Listed here are 10 crystals that contain palladium together with their formation energy and degree of spin polarisation near the Fermi level. The values come from PBEsol calculations run in VASP 6.6.1.

```
crystal             formation energy (eV/atom)  degree of spin polarisation (%)
CoPd3 (P6_3/mmc)                         0.063                               74
Co4NiPd3 (Amm2)                          0.070                               71
Ni2PdPt (R3m)                            0.031                               64
FeNi2Pd2Pt (C2)                         −0.032                               60
Fe3PdPt3 (R3)                           −0.102                               54
Fe5Pd4Pt (P4/mmm)                       −0.066                               53
Fe2PdPt (P4/mmm)                        −0.127                               48
Mn2Fe2Ni3Pd (P4mm)                       0.029                               42
Mn2Ni3Pd3 (P4mm)                        −0.101                               11
Mn2Ni4PdPt (Pmm2)                       −0.138                               11
```

On the whole, the degree of spin polarisation near the Fermi level and the formation energy rise together: a higher degree of spin polarisation near the Fermi level mostly goes with a higher formation energy. One exception is Fe3PdPt3. Its degree of spin polarisation near the Fermi level of 54 % is higher than the 42 % of Mn2Fe2Ni3Pd, but its formation energy, −0.102 eV/atom, is lower than that of Mn2Fe2Ni3Pd, 0.029 eV/atom. Taking only the 6 crystals that contain platinum, the formation energy averages −0.072 eV/atom. The remaining crystals average 0.015 eV/atom. At 0.070 eV/atom, the formation energy of Co4NiPd3 is the highest in the set. At the other end is Mn2Ni4PdPt, with −0.138 eV/atom.